Calculated values of outward shift of the neighbours, maximum shift of a host atom and defect formation energy for 15 selenium vacancies are collected in the table. All calculations used PET-OMat-S and were run in UPET.

| crystal | crystal structure | defect | mean outward shift of neighbours (Å) | max. shift of a host atom (Å) | defect formation energy (eV) |
|---|---|---|---|---|---|
| Nb3ReSe8 | – | Se vacancy (site 2 of 4), sheet, cell of 35 atoms | 0.0 | 0.139 | 2.48 |
| Pb7TeSe5S | R3m | Se vacancy (site 1 of 5), cell of 41 atoms | 0.2 | 0.199 | 2.04 |
| ZrHf2Se3S3 | – | Se vacancy (next to 1 Hf and 2 Zr), sheet, cell of 26 atoms | 0.3 | 0.340 | 2.69 |
| InSbSe3 | – | Se vacancy (next to 4 In and 2 Sb), sheet, cell of 19 atoms | 0.1 | 0.398 | 1.57 |
| B2SeC | R3m | Se vacancy, cell of 27 atoms | -0.3 | 0.406 | 0.56 |
| ZrSnSe2S2 | – | Se vacancy, sheet, cell of 35 atoms | 0.4 | 0.433 | 0.80 |
| Sn3TeSe2 | P-3m1 | Se vacancy, cell of 23 atoms | -0.2 | 0.453 | 1.95 |
| GaSe | – | Se vacancy (site 2 of 3), sheet, cell of 35 atoms | -0.2 | 0.486 | 1.42 |
| Zn2SeS | C222 | Se vacancy, +0.75% biaxial strain in the (110) plane, cell of 31 atoms | -0.1 | 0.702 | 3.34 |
| In4AgSbSe8 | R3m | Se vacancy (next to 1 Ag and 3 In), cell of 27 atoms | 0.4 | 0.718 | 1.72 |
| Cr4InAgSe8 | F-43m | Se vacancy (next to 3 Cr and 1 In), cell of 27 atoms | -0.1 | 0.757 | 2.15 |
| Cd2SeS | P3m1 | Se vacancy (site 1 of 2), cell of 31 atoms | -0.3 | 0.789 | 2.64 |
| Zn3TeSeS | P3m1 | Se vacancy, cell of 23 atoms | -0.1 | 0.926 | 3.26 |
| Mg3HgSeS3 | Pm | Se vacancy, cell of 31 atoms | -0.1 | 1.042 | 1.40 |
| ZnCdSe2 | R3m | Se vacancy (next to 1 Cd and 3 Zn), +2% biaxial strain in the (0001) plane, cell of 27 atoms | -0.1 | 1.363 | 2.91 |

The Se vacancy in Zn2SeS has the highest defect formation energy in the table, at 3.34 eV, and the Se vacancy in B2SeC the lowest, at 0.56 eV. Ranked by defect formation energy, the crystals show no orderly sequence in maximum shift of a host atom. Averaged over the 3 crystals that contain zinc, the defect formation energy is 3.17 eV, against 1.78 eV for the rest.

Each defect is neutral, and its energy counts atoms as exchanged with the pure elements.